Table of formation energy, volume per atom and maximum atomic spin moment for crystals of space group Fm-3m

The following table gives formation energy, volume per atom and maximum atomic spin moment for 10 crystals of space group Fm-3m. The values were obtained with PBE, as implemented in VASP. The mean atomic mass is not a calculated result but follows directly from the formula.

| crystal | mean atomic mass (u) | formation energy (eV/atom) | volume per atom (Å³) | max. spin moment of an atom (μB) |
|---|---|---|---|---|
| Y11Fe3Os | 89.0 | 0.045 | 25.3 | 2.01 |
| Fe21Re2C6 | 55.8 | 0.028 | 9.8 | 2.67 |
| Mn6Co16Ge7 | 61.4 | −0.063 | 12.6 | 3.59 |
| Mn21In2P6 | 54.1 | −0.183 | 12.2 | 3.25 |
| Zr6Be15Fe8 | 38.9 | −0.196 | 11.7 | 1.73 |
| Mn6Ni16As7 | 61.8 | −0.206 | 12.5 | 3.67 |
| Hf2Co21B6 | 57.2 | −0.299 | 10.1 | 1.64 |
| Zr6Co6Ni17 | 65.5 | −0.314 | 13.0 | 1.15 |
| Zr6Be15Co8 | 39.8 | −0.316 | 11.4 | 0.00 |
| Li7Ni9Sb8 | 64.6 | −0.380 | 16.1 | 0.00 |

Averaged over the 3 crystals that contain manganese, the maximum atomic spin moment is 3.50 μB, compared with 1.31 μB for the rest. The maximum atomic spin moment and the formation energy tend to rise together: a larger maximum atomic spin moment usually comes with a higher formation energy. Mn6Ni16As7 does not follow this tendency: its maximum atomic spin moment is larger than that of Y11Fe3Os (3.67 μB compared with 2.01 μB), yet its formation energy is lower (−0.206 eV/atom compared with 0.045 eV/atom).